# Calculated formation energy, density of states near the Fermi level and mean nearest-neighbour distance of crystals of space group R-3m

Using SIESTA with LDA, we computed the formation energy, density of states near the Fermi level and mean nearest-neighbour distance for a set of 10 crystals of space group R-3m, listed in the table that follows.

| crystal | formation energy (eV/atom) | DOS within 0.2 eV of the Fermi level (states/eV per atom) | mean nearest-neighbour distance (Å) |
|---|---|---|---|
| TiAl | -0.21 | 1.048 | 2.8194 |
| CuPdO2 | -0.70 | 0.783 | 1.9321 |
| ZrTiN2 | -2.36 | 0.375 | 2.1599 |
| Al4Ni | -0.20 | 0.368 | 2.5686 |
| In2SnTe4 | -0.28 | 0.357 | 2.9618 |
| Zr4TiN5 | -2.39 | 0.335 | 2.2247 |
| Ca2N | -1.22 | 0.290 | 2.3710 |
| Ag3Au2 | -0.03 | 0.253 | 2.8365 |
| Cd2NF | -0.77 | 0.166 | 2.3459 |
| As4Te3 | 0.01 | 0.084 | 2.7931 |

As4Te3 stands out with the highest formation energy in the table (0.01 eV/atom), and Zr4TiN5 has the lowest formation energy (-2.39 eV/atom). There is a general tendency for a higher formation energy to come with a larger mean nearest-neighbour distance, with some exceptions. Compare In2SnTe4 with As4Te3: the mean nearest-neighbour distance is larger for In2SnTe4 (2.9618 Å against 2.7931 Å), while the formation energy is lower (-0.28 eV/atom against 0.01 eV/atom). We also see an exception in Zr4TiN5 compared with CuPdO2. At 2.2247 Å, Zr4TiN5 has a larger mean nearest-neighbour distance than CuPdO2 (1.9321 Å), but a lower formation energy (-2.39 eV/atom against -0.70 eV/atom). Averaged over the 4 crystals that contain nitrogen, the formation energy is -1.69 eV/atom. For the others it is -0.23 eV/atom.